For 14 indium-doped crystals, the table gives substitution energy and distance to the site's neighbours. The values come from PET-OMat-S calculations run in UPET.

\begin{tabular}{lrrrr}
\hline
crystal & crystal structure & defect & substitution energy (eV) & mean distance to neighbours (Å) \\
\hline
CaSi2 & R-3m & In-doped, cell of 24 atoms & 0.742 & 2.561 \\
Mg3ZnN & Pm-3m & In-doped, cell of 35 atoms & -0.039 & 3.077 \\
MgZnO2 & P3m1 & In-doped, cell of 36 atoms & 3.588 & 2.128 \\
HgS & wurtzite & In-doped, cell of 36 atoms & -1.189 & 2.526 \\
AlGa3O6 & R3 & In-doped, cell of 40 atoms & 4.239 & 2.149 \\
ZnCu2GeS4 & I-4 & In-doped, cell of 32 atoms & -0.350 & 2.469 \\
CoSi & P2\_13 & In-doped, cell of 32 atoms & 2.492 & 2.652 \\
TaSiC2 & P3m1 & In-doped, cell of 36 atoms & 1.406 & 2.237 \\
Mg2ZnO3 & Immm & In-doped, cell of 30 atoms & 2.100 & 2.249 \\
SiGe3O8 & P2/m & In-doped, cell of 48 atoms & 5.009 & 2.102 \\
Cu2SiS3 & Cc & In-doped, cell of 36 atoms & 0.093 & 2.480 \\
Si3Ge3N8 & C2 & In-doped, cell of 28 atoms & 3.768 & 2.108 \\
Al2GaAs3 & P3m1 & In-doped, cell of 48 atoms & 0.364 & 2.614 \\
Ga2O3 & R-3c & In-doped, cell of 40 atoms & 1.019 & 2.166 \\
\hline
\end{tabular}

As a rule, the entries with a larger distance to the site's neighbours are those with a lower substitution energy. Compare In-doped CoSi with In-doped ZnCu2GeS4. In-doped CoSi has the larger distance to the site's neighbours, 2.652 Å against 2.469 Å, and still its substitution energy of 2.492 eV is higher than the -0.350 eV of In-doped ZnCu2GeS4. In-doped AlGa3O6 and In-doped Ga2O3 match closely in distance to the site's neighbours (2.149 Å, 2.166 Å) and still differ clearly in substitution energy (4.239 eV, 1.019 eV). The 5 crystals that contain oxygen have a mean distance to the site's neighbours of 2.159 Å, the others one of 2.525 Å. The largest distance to the site's neighbours in the table belongs to In-doped Mg3ZnN, at 3.077 Å, and the smallest to In-doped SiGe3O8, at 2.102 Å. The defects are neutral, and their energies are for atoms exchanged with the pure elements.